Below are 9 films that contain cadmium, each with its band gap, ionisation energy and electron affinity as calculated with HSE06@PBE in GPAW. A relaxation with PBEsol precedes these calculations and supplies the crystal structures.

<table>
<tr><th>crystal</th><th>crystal structure</th><th>film</th><th>band gap (eV)</th><th>ionisation energy (eV)</th><th>electron affinity (eV)</th></tr>
<tr><td>CaCdF4(11-20)</td><td>R-3m</td><td>3.8 Å</td><td>6.48</td><td>9.15</td><td>2.7</td></tr>
<tr><td>MgCdSe2(100)</td><td>Pmn2_1</td><td>8.5 Å</td><td>2.87</td><td>6.62</td><td>3.7</td></tr>
<tr><td>MgCdSeS(11-20)</td><td>R3m</td><td>6.2 Å</td><td>3.05</td><td>6.48</td><td>3.4</td></tr>
<tr><td>ZnCdSe2(11-20)</td><td>R3m</td><td>8.3 Å</td><td>2.47</td><td>6.32</td><td>3.9</td></tr>
<tr><td>CdHgS2(10-10)</td><td>P6_3mc</td><td>7.2 Å</td><td>1.68</td><td>6.26</td><td>4.6</td></tr>
<tr><td>MgCdTe2(11-20)</td><td>P3m1</td><td>4.6 Å</td><td>3.33</td><td>6.25</td><td>2.9</td></tr>
<tr><td>Mg2CdO3(010)</td><td>Immm</td><td>4.4 Å</td><td>3.23</td><td>6.23</td><td>3.0</td></tr>
<tr><td>ZnCdHgTe3(100)</td><td>Imm2</td><td>6.7 Å</td><td>1.87</td><td>5.46</td><td>3.6</td></tr>
<tr><td>NaLaCd4P4(100)</td><td>P2/m</td><td>21.0 Å</td><td>1.55</td><td>4.58</td><td>3.0</td></tr>
</table>

Where the band gap is larger, the electron affinity is mostly smaller. Counter to this tendency, the electron affinity of MgCdSe2(100) (3.7 eV) is larger than that of NaLaCd4P4(100) (3.0 eV), even though the band gap of MgCdSe2(100) is larger (2.87 eV vs 1.55 eV). Of all entries, CaCdF4(11-20) reaches the largest band gap (6.48 eV), while NaLaCd4P4(100) shows the smallest (1.55 eV).